Minimum optical phonon frequency, shear modulus and longitudinal speed of sound of crystals of space group Amm2

Here are 13 crystals of space group Amm2. The minimum optical phonon frequency, shear modulus and longitudinal speed of sound in each row come from PET-OMat-S calculations run in UPET.

| crystal | min. optical phonon at Γ (cm⁻¹) | shear modulus (GPa) | longitudinal speed of sound (km/s) |
|---|---|---|---|
| Mg2Cd2TeSeS2 | 37.31 | 16 | 4.03 |
| Mg14ZnIn | 58.18 | 17 | 4.85 |
| SrTiZnNi2 | 70.96 | 20 | 3.75 |
| Gd2SiGe | 82.50 | 39 | 3.95 |
| Al5CoNi3Ru | 82.55 | 74 | 6.47 |
| TaNb5As6 | 87.19 | 94 | 5.79 |
| Co3Ir3W2 | 96.16 | 157 | 5.41 |
| ZrNbZn2 | 97.38 | 38 | 4.66 |
| Fe6CoPt | 110.42 | 76 | 5.22 |
| Co5IrWMo | 112.09 | 133 | 5.74 |
| Co5RhMo2 | 118.94 | 119 | 6.19 |
| RhRu11 | 120.93 | 174 | 6.56 |
| B4PN3 | 262.82 | 225 | 13.15 |

The minimum optical phonon frequency ranges from 37.31 cm⁻¹ for Mg2Cd2TeSeS2 up to 262.82 cm⁻¹ for B4PN3. Crystals with a higher shear modulus mostly have a higher minimum optical phonon frequency too. Compare Al5CoNi3Ru and ZrNbZn2. The shear modulus of Al5CoNi3Ru is higher, 74 GPa against 38 GPa, but its minimum optical phonon frequency is lower: 82.55 cm⁻¹ against 97.38 cm⁻¹. Co3Ir3W2 and Fe6CoPt also break the tendency. Co3Ir3W2 has the higher shear modulus of the two, 157 GPa against 76 GPa, while its minimum optical phonon frequency of 96.16 cm⁻¹ is lower than the 110.42 cm⁻¹ of Fe6CoPt.